Mean nearest-neighbour distances across crystals that contain silicon

I ran GFN1-xTB calculations in tblite for 7 crystals that contain silicon. The table gives their mean nearest-neighbour distances. The mean atomic mass is simply taken from the composition.

| crystal | structure | mean nearest-neighbour distance (Å) | mean atomic mass (u) |
|---|---|---|---|
| SiGe3Sn2 | Imm2 | 2.51 | 81 |
| SiGe2C5 | I-42m | 1.74 | 29 |
| TaSi5Ge6 | Pmm2 | 2.44 | 63 |
| Si3Ge4Sn2C | P3m1 | 2.35 | 62 |
| Si9Ge5 | R3m | 2.44 | 44 |
| Si3Ge2SnC2 | Pm | 2.08 | 47 |
| SiGe3 | Imm2 | 2.47 | 61 |

SiGe3Sn2 comes out with the largest mean nearest-neighbour distance, 2.51 Å. At the other end is SiGe2C5, with 1.74 Å. Crystals with a larger mean nearest-neighbour distance mostly have a higher mean atomic mass as well. It is a tendency, not a strict rule. Si9Ge5 and Si3Ge4Sn2C go against this. Si9Ge5 has the larger mean nearest-neighbour distance, 2.44 Å against 2.35 Å. Yet its mean atomic mass is lower, 44 u against 62 u.